For 7 crystals of two elements, the density, minimum direct gap and mean nearest-neighbour distance were computed with PBEsol. The program used was GPAW. The table summarises the results. Unlike the other columns, the mean atomic mass does not come from the calculations but from the formula of each crystal.

| crystal | structure | mean atomic mass (u) | density (g/cm³) | minimum direct gap (eV) | mean nearest-neighbour distance (Å) |
|---|---|---|---|---|---|
| MgH2 | Imma | 8.8 | 0.88 | 2.9 | 1.85 |
| SiS2 | P3_121 | 30.7 | 2.42 | 2.4 | 2.15 |
| CdS2 | Pa-3 | 58.8 | 4.74 | 1.3 | 2.28 |
| Si5Ge2 | Cm | 40.8 | 3.25 | 0.6 | 2.37 |
| LiCl | zinc blende | 21.2 | 1.72 | 5.8 | 2.37 |
| Rb2S3 | Cmc2_1 | 53.4 | 3.04 | 1.3 | 2.56 |
| BaF2 | Pnma | 58.4 | 5.50 | 7.0 | 2.62 |

Among these crystals, the density is highest for BaF2 and lowest for MgH2, with values of 5.50 g/cm³ and 0.88 g/cm³ respectively. The table suggests a connection between density and mean atomic mass. Crystals with a higher density usually show a higher mean atomic mass as well. The trend does not hold for Si5Ge2 and Rb2S3. Although the density of Si5Ge2 is higher (3.25 g/cm³ compared with 3.04 g/cm³), its mean atomic mass of 40.8 u is lower than the 53.4 u of Rb2S3. The comparison of Rb2S3 and Si5Ge2 shows that heavier atoms do not always mean a higher density. The volume per atom of Rb2S3 is 29.209 Å³, while that of Si5Ge2 is 20.862 Å³. Dividing mass by volume per atom, we find that the extra room taken by the atoms of Rb2S3 gives it the lower density.